# Calculated values for films that contain arsenic, minimum direct gap and ionisation energy

Using r2SCAN+D3(BJ) in GPAW 26.7.0, we computed the minimum direct gap and ionisation energy of 9 films that contain arsenic. The table summarizes what came out. Structural relaxation was done separately, with PBE, ahead of the calculations reported here.

```
crystal           crystal structure                     film  minimum direct gap (eV)  ionisation energy (eV)
Cd2AsCl(11-20)                 P3m1                    4.5 Å                      2.4                   5.706
Al3AsP2(100)                 Pmn2_1                    7.9 Å                      1.9                   5.922
Ga4SbAsP2(11-20)                  –   8 Å, As at the surface                      1.6                   5.406
GaInAs2(11-20)                 P3m1                    6.3 Å                      1.5                   5.467
Al2Ga3As3P2(100)               Imm2                    8.0 Å                      1.5                   5.580
GaAlAs2(11-20)                    –  10 Å, As at the surface                      1.4                   5.439
GaIn2As3(11-20)                P3m1                    6.4 Å                      1.1                   5.202
AlB2AsP2(11-20)                P3m1                    8.7 Å                      1.1                   5.328
LiBeAs(100)                  P4/nmm                    5.6 Å                      1.0                   4.428
```

Of the crystals listed, Cd2AsCl(11-20) has the largest minimum direct gap (2.4 eV) and LiBeAs(100) has the smallest minimum direct gap (1.0 eV). The table shows a positive tendency between minimum direct gap and ionisation energy. A larger minimum direct gap mostly comes with a higher ionisation energy. Ga4SbAsP2(11-20) and GaInAs2(11-20) go against this tendency. The minimum direct gap of Ga4SbAsP2(11-20) (1.6 eV) is larger than that of GaInAs2(11-20) (1.5 eV), yet its ionisation energy (5.406 eV) is lower than the ionisation energy of GaInAs2(11-20) (5.467 eV).